**Computed gap between filled and empty levels and maximum atomic spin moment for point defects in crystals that contain oxygen**

I've put the gap between filled and empty levels and maximum atomic spin moment of 14 point defects in crystals that contain oxygen into the table below. The figures come from B3LYP calculations run in the unnamed plane-wave code. These calculations start from structures relaxed earlier with PBEsol.

\begin{tabular}{lrrrr}
\hline
crystal & crystal structure & defect & gap between filled and empty levels (eV) & max. spin moment of an atom (μB) \\
\hline
ZrTi3O8 & P2 & P-doped, cell of 24 atoms & 0.9 & 0.4 \\
K2TaSbO6 & Fm-3m & close pair of N dopants, cell of 40 atoms & 1.6 & 0.8 \\
PbTiO3 & P4mm & 4.17\% P, +2\% biaxial strain in the (001) plane & 1.2 & 0.3 \\
LaYTa2O8 & C2 & Mo-doped, cell of 48 atoms & 2.5 & 0.5 \\
LaFeBi2O6 & R3 & Ge-doped, cell of 30 atoms & 1.6 & 4.0 \\
WMoO6 & P4/nmm & N-doped, cell of 32 atoms & 0.0 & 0.6 \\
KBe2BO3F2 & R32 & F vacancy, cell of 35 atoms & 1.8 & 0.1 \\
InGaZnO4 & R3m & Cd-doped, cell of 28 atoms & 0.7 & 0.4 \\
Fe2TeSO8F2 & C2 & Mg-doped, cell of 28 atoms & 1.8 & 4.0 \\
ScAlGa2O6 & R3 & Al vacancy, cell of 39 atoms & 1.8 & 0.5 \\
MgCr2O4 & I4\_1/amd & O vacancy, cell of 27 atoms & 3.2 & 2.5 \\
ScInSi2O7 & C2 & Zn-doped, cell of 44 atoms & 0.7 & 0.2 \\
Si2N2O & Cmc2\_1 & N vacancy, cell of 29 atoms & 2.1 & 0.1 \\
MgZn3O4 & P-4m2 & P-doped, cell of 32 atoms & 0.0 & 0.3 \\
\hline
\end{tabular}

I can't see any clear relation between maximum atomic spin moment and gap between filled and empty levels in this table.